For 8 crystals that contain lead, the effective hole mass and band gap were calculated with LDA using VASP 6.6.1, and the values are given below. Prior to these calculations, all structures were relaxed with r2SCAN.

| crystal | structure | hole mass (mₑ) | band gap (eV) |
|---|---|---|---|
| Tl2SnPbF6 | P4/mmm | 0.261 | 0.75 |
| Si7PbC8 | Pm | 0.617 | 0.89 |
| Ti2SnPbO6 | I4mm | 0.629 | 1.04 |
| PbH2 | P4_12_12 | 1.617 | 1.27 |
| HfTiPb2O6 | P4/mmm | 0.431 | 1.58 |
| PbBr2 | P4_2/mnm | 1.134 | 2.34 |
| BaZr2PbO6 | I-42m | 1.175 | 3.22 |
| PbF2 | P4_12_12 | 2.569 | 4.07 |

The band gap ranges from 0.75 eV for Tl2SnPbF6 to 4.07 eV for PbF2. Crystals with a larger band gap tend to have a larger effective hole mass as well. Against the trend, a larger band gap is found for HfTiPb2O6 than for Ti2SnPbO6 (1.58 eV and 1.04 eV), whereas the effective hole mass of HfTiPb2O6 is smaller: 0.431 mₑ, compared with 0.629 mₑ.